Computed volume per atom and density for a set of crystals that contain phosphorus

Calculated values of volume per atom and density are reported here for 7 crystals that contain phosphorus. They were obtained with the unnamed plane-wave code at the r2SCAN level. The mean atomic mass listed in the table is not a calculated quantity but follows directly from the chemical formula.

```
crystal,structure,volume per atom (Å³),density (g/cm³),mean atomic mass (u)
PtP,zinc blende,18.9,10.0,113.0
NbP,P4/nmm,16.3,6.3,61.9
In4BiP3,I-42m,28.5,5.5,95.1
Ga2SbP,P3m1,24.4,5.0,73.0
GaIn3P4,P-43m,24.3,4.6,67.3
Ga4P3N,Cm,17.8,4.5,48.2
AlBP2,P-4m2,15.9,2.6,24.9
```

Across the table, the volume per atom is largest for In4BiP3 (28.5 Å³) and smallest for AlBP2 (15.9 Å³). The volume per atom and the mean atomic mass are positively correlated in this set, in that a larger volume per atom usually goes together with a higher mean atomic mass. Ga2SbP and PtP depart from this trend: Ga2SbP has the larger volume per atom (24.4 Å³ against 18.9 Å³), yet its mean atomic mass is lower (73.0 u against 113.0 u).